## Crystals of space group Cmc2_1: volume per atom, density and band gap

The table below lists volume per atom, density and band gap for 9 crystals of space group Cmc2_1, all calculated with r2SCAN+rVV10 in VASP 6.6.1.

| crystal | volume per atom (Å³) | density (g/cm³) | band gap (eV) |
|---|---|---|---|
| ScHO2 | 10.5 | 3.09 | 4.963 |
| Na2Se3 | 24.0 | 3.92 | 0.807 |
| HfGeTe4 | 29.7 | 7.09 | 0.484 |
| Sn4Te3S | 30.7 | 6.01 | 0.625 |
| SiTe | 28.7 | 4.50 | 0.649 |
| GeSnTe4 | 31.7 | 6.13 | 0.000 |
| SnTe | 32.3 | 6.33 | 0.355 |
| Cs2S3 | 33.5 | 3.59 | 1.657 |
| Na2S3 | 20.6 | 2.29 | 1.491 |

Density and band gap tend to move in opposite directions here: where the density is higher, the band gap is mostly smaller. Not every pair follows it. For HfGeTe4 the density is 7.09 g/cm³ and for GeSnTe4 it is 6.13 g/cm³, but the band gap of HfGeTe4 (0.484 eV) is larger than that of GeSnTe4 (0.000 eV). ScHO2 comes out with the largest band gap, 4.963 eV. The smallest band gap belongs to GeSnTe4, at 0.000 eV. Among the crystals, 5 contain tellurium. Their mean band gap is 0.423 eV, against 2.230 eV for the remaining ones.